For 11 crystals that contain oxygen, the minimum direct gap and mean nearest-neighbour distance were calculated with AM05, using SIESTA. The values are collected below.

```
crystal    structure  minimum direct gap (eV)  mean nearest-neighbour distance (Å)
GeSnO4          Cmmm                     0.33                               1.9486
ZnBe3SeO3         Pm                     0.68                               1.7400
ZnBeO2          P3m1                     2.26                               1.7270
TiO2            Pbcn                     2.69                               1.8696
SiO2          P3_221                     6.03                               1.6310
RbLiTa2O6      Fm-3m                     2.06                               2.1537
CdTiO3           R-3                     3.10                               1.9517
ZrTiO4         I-4m2                     2.53                               1.9823
AlCoO3           R-3                     1.02                               1.8677
HfNb2GeO8         Cm                     1.50                               1.9430
Ta2O5           Cmmm                     2.70                               1.9331
```

No crystal here has a mean nearest-neighbour distance above that of RbLiTa2O6, which is 2.1537 Å, and none has one below that of SiO2, which is 1.6310 Å. Knowing the minimum direct gap of a crystal in this set says little about its mean nearest-neighbour distance. Whether every crystal listed here can actually be made is not something these calculations tell us. Some are known only on paper.